# Shear modulus and elastic constant C44 of crystals that contain sulfur

Listed here are 15 crystals that contain sulfur, each with its shear modulus and elastic constant C44 as calculated in the unnamed plane-wave code at the PBEsol level.

| crystal | structure | shear modulus (GPa) | C44 (GPa) |
|---|---|---|---|
| Hg6Te3Se2S | P3m1 | 13 | 11 |
| MgCd5SeS5 | P31m | 17 | 15 |
| CaHgSO | P6_3mc | 20 | 15 |
| Mg3Zn3Se2S4 | P3m1 | 22 | 18 |
| MgZn5Se2S4 | P3m1 | 28 | 22 |
| MgGaInS4 | R3m | 15 | 23 |
| Cd5Se2S3 | I-4m2 | 17 | 24 |
| Cd6SeS5 | P-4m2 | 17 | 25 |
| CoNiS2 | R-3m | 36 | 25 |
| Ge2SeS | P4/mmm | 50 | 32 |
| Zn2AlAgS4 | I-42m | 28 | 38 |
| Pb8Te4SeS3 | R-3m | 29 | 47 |
| LiCuS | half-Heusler | 45 | 52 |
| Ga3CuP2S2 | P-4m2 | 44 | 56 |
| GeSnS2 | R-3m | 41 | 62 |

Looking at the shear modulus, the values span from 13 GPa for Hg6Te3Se2S to 50 GPa for Ge2SeS. Crystals with a higher elastic constant C44 mostly have a higher shear modulus as well, although the trend is not strict. The tendency does not hold for MgGaInS4 and CaHgSO. Although the elastic constant C44 of MgGaInS4 is higher (23 GPa against 15 GPa), its shear modulus is lower than that of CaHgSO (15 GPa against 20 GPa). Splitting the table helps here: the 3 crystals that contain cadmium reach a mean shear modulus of 17 GPa, and the remaining ones 31 GPa.

Not every crystal here is necessarily one that can be made. Calculations of this kind do not settle that question, and some entries exist only on paper.